Below, the ionisation energy and mean nearest-neighbour distance of 8 films with (100) faces that contain bromine are shown. These values were obtained from PBEsol calculations in VASP.

```json
[
  {"crystal": "In2PBr(100)", "crystal structure": "Pmn2_1", "film": "6.2 Å", "ionisation energy (eV)": 4.7, "mean nearest-neighbour distance (Å)": 2.6972},
  {"crystal": "LiCuBr2(100)", "crystal structure": "Pmn2_1", "film": "6.0 Å", "ionisation energy (eV)": 5.3, "mean nearest-neighbour distance (Å)": 2.4028},
  {"crystal": "Ag5Br2Cl3(100)", "crystal structure": "Immm", "film": "7.8 Å", "ionisation energy (eV)": 5.6, "mean nearest-neighbour distance (Å)": 2.6150},
  {"crystal": "CsPbBr3(100)", "crystal structure": "I4/mcm", "film": "16.2 Å", "ionisation energy (eV)": 5.8, "mean nearest-neighbour distance (Å)": 3.0373},
  {"crystal": "Na5Br2Cl3(100)", "crystal structure": "C2/m", "film": "9.1 Å", "ionisation energy (eV)": 6.4, "mean nearest-neighbour distance (Å)": 2.7549},
  {"crystal": "CsSrBr3(100)", "crystal structure": "Pnma", "film": "8.4 Å", "ionisation energy (eV)": 6.6, "mean nearest-neighbour distance (Å)": 3.0388},
  {"crystal": "LiSbBr2F2(100)", "crystal structure": "Pmn2_1", "film": "7.8 Å", "ionisation energy (eV)": 6.7, "mean nearest-neighbour distance (Å)": 2.1958},
  {"crystal": "Cs2SnBrCl5(100)", "crystal structure": "I4mm", "film": "14.8 Å", "ionisation energy (eV)": 7.0, "mean nearest-neighbour distance (Å)": 2.7168}
]
```

Between ionisation energy and mean nearest-neighbour distance, no clear connection appears in this table. The ionisation energy ranges from 4.7 eV for In2PBr(100) to 7.0 eV for Cs2SnBrCl5(100). The crystals that contain caesium number 3. A mean ionisation energy of 6.5 eV is found for them, against 5.7 eV for the rest.